Listed here are 8 crystals that contain nitrogen together with their density and volume per atom, each obtained from a PBE calculation in VASP.

```
crystal,density (g/cm³),volume per atom (Å³)
Na4IN (C2/m),2.15,29.91
Al4N3 (Pm),3.02,11.78
Li2GeN (Immm),3.10,13.44
Ca2ZrN2 (Immm),3.79,17.46
Sc2NF3 (P-6m2),4.11,10.84
AlGa2N3 (I-4m2),5.07,11.37
Al2GaN3 (I4/mmm),5.17,8.88
Ta2NbN3 (Immm),12.72,10.81
```

Crystals with a larger volume per atom mostly have a lower density. For Ca2ZrN2 (volume per atom 17.46 Å³, density 3.79 g/cm³) and Al4N3 (volume per atom 11.78 Å³, density 3.02 g/cm³), the tendency fails: the larger volume per atom belongs to Ca2ZrN2, yet its density is higher. The higher density of Ca2ZrN2 compared with Al4N3 comes from its mean atomic mass, 39.88 u against 21.42 u. This outweighs the larger volume per atom of Ca2ZrN2, since density is simply mean atomic mass over volume per atom. Of all entries, Na4IN has the lowest density at 2.15 g/cm³, and Ta2NbN3 the highest at 12.72 g/cm³. Sc2NF3 and Ta2NbN3 have nearly the same volume per atom, 10.84 Å³ and 10.81 Å³, but clearly different densities, 4.11 g/cm³ and 12.72 g/cm³.